For 9 films with (100) faces, the minimum direct gap, ionisation energy and electron affinity given below were obtained from r2SCAN calculations performed with GPAW.

| crystal | crystal structure | film | minimum direct gap (eV) | ionisation energy (eV) | electron affinity (eV) |
|---|---|---|---|---|---|
| KH2N(100) | P4_2/ncm | 5.0 Å | 2.570 | 3.60 | 1.0 |
| SiGe(100) | Ama2 | 5.9 Å, H-capped | 1.700 | 4.85 | 3.2 |
| Si3Sn(100) | C2/m | 13.2 Å, H-capped | 1.125 | 4.78 | 3.7 |
| Ge(100) | P4_32_12 | 14.8 Å, H-capped | 1.245 | 5.04 | 3.8 |
| ZrSeO(100) | P4/nmm | 5.5 Å | 1.150 | 5.10 | 3.9 |
| CdHgS2(100) | Pca2_1 | 3.6 Å | 1.732 | 5.74 | 4.0 |
| Ge2Sn(100) | C2/m | 18.9 Å, H-capped | 0.246 | 4.35 | 4.1 |
| TiO2(100) | rutile | 4.6 Å | 3.659 | 8.32 | 4.7 |
| GaB2As3(100) | Imm2 | 5.4 Å | 0.605 | 5.55 | 5.3 |

In general, a higher ionisation energy is accompanied by a larger electron affinity. Not all crystals follow this pattern. The ionisation energy is higher for Ge(100) (5.04 eV) than for Ge2Sn(100) (4.35 eV), whereas the electron affinity of Ge(100) (3.8 eV) is smaller than that of Ge2Sn(100) (4.1 eV). The electron affinity ranges from 1.0 eV for KH2N(100) to 5.3 eV for GaB2As3(100).